The table below gives the Debye temperature, minimum optical phonon frequency and bulk modulus of 8 crystals of space group P-6m2, which I calculated with MACE-MPA-0 in MACE 0.3.16.

| crystal | elastic Debye temperature (K) | min. optical phonon at Γ (cm⁻¹) | bulk modulus (GPa) |
|---|---|---|---|
| CaCdAsBr | 149 | 26.42 | 39.1 |
| Ta3Mn3Sn2 | 224 | 26.96 | 107.1 |
| TiWSi2 | 297 | 92.21 | 136.6 |
| La2InBiO6 | 316 | -36.40 | 111.2 |
| Cu3Ru | 353 | 78.87 | 158.6 |
| HfTaNi6 | 392 | 84.93 | 204.6 |
| Co3Cu | 435 | 86.39 | 175.4 |
| Ni7Si4 | 441 | 63.38 | 179.6 |

I find the largest value of bulk modulus for HfTaNi6, 204.6 GPa, and the smallest for CaCdAsBr, 39.1 GPa. I see a general tendency for Debye temperature and bulk modulus to increase together. La2InBiO6 and TiWSi2 go against this: La2InBiO6 has the higher Debye temperature of the two (316 K against 297 K), yet its bulk modulus is lower (111.2 GPa against 136.6 GPa). The phonon table uses negative numbers for imaginary frequencies. I read any such value as a sign that this form of the structure is not stable.